## Values of Fermi velocity and mean nearest-neighbour distance in a set of crystals that contain tungsten

Below are LDA values of Fermi velocity and mean nearest-neighbour distance for 8 crystals that contain tungsten, all calculated with VASP.

```
crystal,mean Fermi velocity (×10⁵ m/s),mean nearest-neighbour distance (Å)
TiW3 (P4/mmm),6.322,2.705
RuWN2 (Pmm2),3.113,2.099
AgW (Cmmm),5.849,2.640
CuW (Cmme),5.733,2.501
CrWB2 (Amm2),4.212,2.009
TaRhW2 (P4/mmm),4.313,2.671
PtW (P4/nmm),5.847,2.703
CoW (Pmma),4.092,2.550
```

RuWN2 sits at the bottom of the Fermi velocity range with 3.113 ×10⁵ m/s, and TiW3 at the top with 6.322 ×10⁵ m/s. The Fermi velocity is usually higher where the mean nearest-neighbour distance is larger. RuWN2 runs against this trend: its mean nearest-neighbour distance is larger than that of CrWB2 (2.099 Å against 2.009 Å), yet its Fermi velocity is lower (3.113 ×10⁵ m/s against 4.212 ×10⁵ m/s).